Table entries give the electron affinity, band gap and mean nearest-neighbour distance for 11 films that contain cadmium. These values come from LDA calculations carried out in VASP.

| crystal | crystal structure | film | electron affinity (eV) | band gap (eV) | mean nearest-neighbour distance (Å) |
|---|---|---|---|---|---|
| ZnCdSb3I(010) | Cc | 10.0 Å | 4.59 | 0.31 | 2.70 |
| MgCd3O4(110) | – | 14 Å, Mg at the surface | 5.05 | 0.39 | 2.07 |
| CdO(110) | zinc blende | 3.5 Å | 5.13 | 0.94 | 2.06 |
| HgCdTe2(11-20) | P3m1 | 9.1 Å | 4.21 | 1.15 | 2.74 |
| CdTe(110) | zinc blende | 11.3 Å | 4.12 | 1.26 | 2.75 |
| CdSnO3(0001) | – | 15 Å, Cd at the surface | 5.11 | 1.54 | 2.07 |
| Zn4CdSe5(100) | I-4m2 | 6.0 Å | 4.09 | 1.60 | 2.40 |
| MgCdTe2(11-20) | P3m1 | 9.1 Å | 3.77 | 2.04 | 2.73 |
| Zn2CdTe3(11-20) | P3m1 | 4.3 Å | 3.35 | 2.17 | 2.57 |
| CdHgAsI(11-20) | R3m | 4.4 Å | 3.50 | 2.27 | 2.59 |
| Mg4CdO5(010) | Immm | 6.5 Å | 3.00 | 2.29 | 2.10 |

- The table shows a tendency for the band gap to decrease as the electron affinity increases.
- CdO(110) and ZnCdSb3I(010) run against this tendency. CdO(110) has the larger electron affinity (5.13 eV against 4.59 eV), yet its band gap is larger (0.94 eV against 0.31 eV).
- With electron affinities of 5.05 eV and 5.11 eV, MgCd3O4(110) and CdSnO3(0001) are close in electron affinity. In band gap they are far apart, at 0.39 eV and 1.54 eV.